### Computed minimum direct gaps of crystals that contain calcium

This table collects calculated values of minimum direct gaps for 9 crystals that contain calcium. The calculations used rev-vdW-DF2 as implemented in VASP. A separate relaxation with PBE supplied the crystal structures. The mean atomic mass in the table comes from the chemical formula, not from the calculations.

```
crystal	structure	mean atomic mass (u)	minimum direct gap (eV)
SrCaHf2O6	Pmm2	58.1	4.1
CaZr2PbO6	P4/mmm	52.6	2.8
Ca2TaInO6	P4/mmm	47.2	2.7
SrCaTi2O6	Pmm2	31.9	2.4
Ca2TaAlO6	P4/mmm	38.4	2.3
CaSn2PbO6	P4/mmm	58.1	2.1
CaTi2PbO6	P4/mmm	43.9	2.0
Ca2ScTaO6	P4/mmm	40.2	2.0
Ca2LuTaO6	P4/mmm	53.2	1.5
```

The minimum direct gap and the mean atomic mass show no clear relation in this table.